Volume per atom and net spin moment per atom of crystals that contain antimony

For 12 crystals that contain antimony, the volume per atom and net spin moment per atom were calculated with PBE, using VASP. The results are given in the following table. The mean atomic mass in the table is not a result of the calculations. It follows directly from the chemical formula.

| crystal | volume per atom (Å³) | mean atomic mass (u) | net moment per atom (μB) |
|---|---|---|---|
| Rb6FeSb3 (P2_1/m) | 41.3 | 93.4 | 0.30 |
| MnSbSe2I (C2/m) | 28.0 | 92.3 | 1.00 |
| Fe3PtSb12 (R-3) | 24.6 | 114.0 | 0.12 |
| Co4SnSb12 (Im-3) | 22.9 | 106.8 | 0.00 |
| CaCoSb (Pmc2_1) | 20.7 | 73.6 | 0.00 |
| Ta2Co3Sb4 (P6_3/mmc) | 20.1 | 114.0 | 0.52 |
| Lu3Mn6Sb2 (Im-3m) | 18.4 | 99.8 | 1.58 |
| Hf4Ni3Sb2As6 (P-4m2) | 18.0 | 105.5 | 0.00 |
| YCo4Sb2 (P4_2/mnm) | 16.3 | 81.2 | 0.57 |
| Fe2Co2SbAs (F-43m) | 14.9 | 71.0 | 1.27 |
| Mn2InNi4Sb (R-3m) | 13.9 | 72.7 | 1.04 |
| V2CrSbC (Cmcm) | 13.5 | 57.5 | 0.00 |

Of the crystals listed, 3 contain manganese. Their mean net spin moment per atom is 1.21 μB, while that of the others is 0.31 μB. The values of the net spin moment per atom and of the mean atomic mass appear unrelated in this table.